For 12 sheets that contain oxygen I calculated the ionisation energy, band gap and electron affinity with r2SCAN, running the calculations in VASP. The results are in the table that follows. Before these calculations, I relaxed the crystal structures with PBE+D3(BJ).

<table>
<tr><th>crystal</th><th>form</th><th>ionisation energy (eV)</th><th>band gap (eV)</th><th>electron affinity (eV)</th></tr>
<tr><td>ZrP2H2O6</td><td>single layer</td><td>6.87</td><td>4.90</td><td>2.0</td></tr>
<tr><td>LaBiS2O</td><td>2 layers</td><td>5.29</td><td>0.83</td><td>4.5</td></tr>
<tr><td>TeO2</td><td>single layer</td><td>6.23</td><td>2.92</td><td>3.3</td></tr>
<tr><td>CdMoTeO6</td><td>2 layers</td><td>8.39</td><td>3.40</td><td>5.0</td></tr>
<tr><td>NiO2</td><td>single layer</td><td>8.84</td><td>1.69</td><td>7.1</td></tr>
<tr><td>Mg2H2O3</td><td>2 layers</td><td>4.02</td><td>3.48</td><td>0.5</td></tr>
<tr><td>SnO</td><td>single layer</td><td>5.71</td><td>3.38</td><td>2.3</td></tr>
<tr><td>VClO</td><td>2 layers</td><td>5.58</td><td>0.15</td><td>5.4</td></tr>
<tr><td>PtO2</td><td>5 layers</td><td>7.31</td><td>1.64</td><td>5.7</td></tr>
<tr><td>TaVO5</td><td>2 layers</td><td>8.94</td><td>2.09</td><td>6.9</td></tr>
<tr><td>WMoO4</td><td>single layer</td><td>6.88</td><td>1.25</td><td>5.6</td></tr>
<tr><td>PbO</td><td>2 layers</td><td>4.91</td><td>2.77</td><td>2.1</td></tr>
</table>

Crystals with a higher ionisation energy mostly have a larger electron affinity as well. The tendency does not hold for ZrP2H2O6 and LaBiS2O. The ionisation energy of ZrP2H2O6 is 6.87 eV and that of LaBiS2O is 5.29 eV, but the electron affinity of ZrP2H2O6, 2.0 eV, is smaller than the 4.5 eV of LaBiS2O. A further exception is TeO2. Its ionisation energy is higher than that of VClO (6.23 eV against 5.58 eV), yet its electron affinity is smaller (3.3 eV against 5.4 eV). I find the largest electron affinity for NiO2, 7.1 eV, and the smallest for Mg2H2O3, 0.5 eV. The ionisation energy of ZrP2H2O6 (6.87 eV) is close to that of WMoO4 (6.88 eV). Their electron affinities, however, differ clearly, at 2.0 eV and 5.6 eV.